**Calculated shear modulus, Debye temperature and band gap of crystals that contain lead**

This table lists the shear modulus, Debye temperature and band gap of 9 crystals that contain lead. All values were calculated with r2SCAN in the unnamed plane-wave code.

```json
[
  {"crystal": "GePb", "structure": "wurtzite", "shear modulus (GPa)": 23.6, "elastic Debye temperature (K)": 188, "band gap (eV)": 0.0},
  {"crystal": "Sn3PbSe4", "structure": "Pm-3m", "shear modulus (GPa)": 30.3, "elastic Debye temperature (K)": 235, "band gap (eV)": 0.0},
  {"crystal": "SnPb2Se3", "structure": "P-3m1", "shear modulus (GPa)": 30.3, "elastic Debye temperature (K)": 218, "band gap (eV)": 0.3},
  {"crystal": "Pb4SeS3", "structure": "Pm-3m", "shear modulus (GPa)": 30.8, "elastic Debye temperature (K)": 221, "band gap (eV)": 0.6},
  {"crystal": "Cd5PbS6", "structure": "C2/m", "shear modulus (GPa)": 34.0, "elastic Debye temperature (K)": 280, "band gap (eV)": 0.8},
  {"crystal": "WPb2", "structure": "P6_422", "shear modulus (GPa)": 36.2, "elastic Debye temperature (K)": 185, "band gap (eV)": 0.0},
  {"crystal": "Sr3Cu2PbO6", "structure": "P-1", "shear modulus (GPa)": 51.1, "elastic Debye temperature (K)": 379, "band gap (eV)": 0.0},
  {"crystal": "SrNb2PbO6", "structure": "Fm-3m", "shear modulus (GPa)": 61.9, "elastic Debye temperature (K)": 414, "band gap (eV)": 0.0},
  {"crystal": "SiGePb2O8", "structure": "Cmm2", "shear modulus (GPa)": 86.8, "elastic Debye temperature (K)": 490, "band gap (eV)": 0.3}
]
```

A rough rule holds in this set. A higher Debye temperature tends to come with a higher shear modulus. Treat it as a tendency only. Not every pair follows the trend. For Sn3PbSe4 the Debye temperature is 235 K and the shear modulus is 30.3 GPa. For WPb2 they are 185 K and 36.2 GPa. So Sn3PbSe4 has the higher Debye temperature, but its shear modulus is lower.

Now group the crystals. Take the 3 that contain oxygen. Their shear modulus averages 66.6 GPa. For the rest, the average is 30.9 GPa. Start with the extremes. SiGePb2O8 has the highest shear modulus in the table, at 86.8 GPa. GePb has the lowest, at 23.6 GPa.